In this section we turn to 13 crystals that contain nickel, whose elastic constant C11 and elastic constant C44 were calculated with EAM using LAMMPS 22 Jul 2025 and are set out in the table below. The mean atomic mass in the table is not a result of the calculations but follows directly from the chemical formula.

```
crystal     structure  C11 (GPa)  mean atomic mass (u)  C44 (GPa)
NiCuMo           P3m1        119                  72.7       23.2
TaNi6W          P-6m2        199                  89.6       40.0
Co3Ni2Pd2         R3m        255                  72.4       49.1
Co2NiPd2          R3m        266                  77.9       50.1
Co6NiAg         P-6m2        226                  65.0       54.5
Co2Ni3Pd         P3m1        277                  66.7       56.0
CoNi2Pd         I-4m2        198                  70.7       86.4
CoNiCu2          P4mm        252                  61.2       93.0
Ni3Cu4         I4/mmm        260                  61.5       94.7
FeCo2Ni         I-4m2        193                  58.1      106.6
Fe2Co3Ni3        P4mm        193                  58.1      107.3
Fe2Co2NiPt       P4mm        237                  80.6      123.1
Fe4Ni          I4/mmm        239                  56.4      157.2
```

As far as this set of crystals is concerned, the elastic constant C11 gives no clear indication of the mean atomic mass. Of the crystals listed, Co2Ni3Pd has the highest elastic constant C11, 277 GPa, and NiCuMo the lowest, at 119 GPa. Although the elastic constant C11 of Fe2Co2NiPt (237 GPa) is close to that of Fe4Ni (239 GPa), the two are clearly apart in mean atomic mass, with 80.6 u against 56.4 u.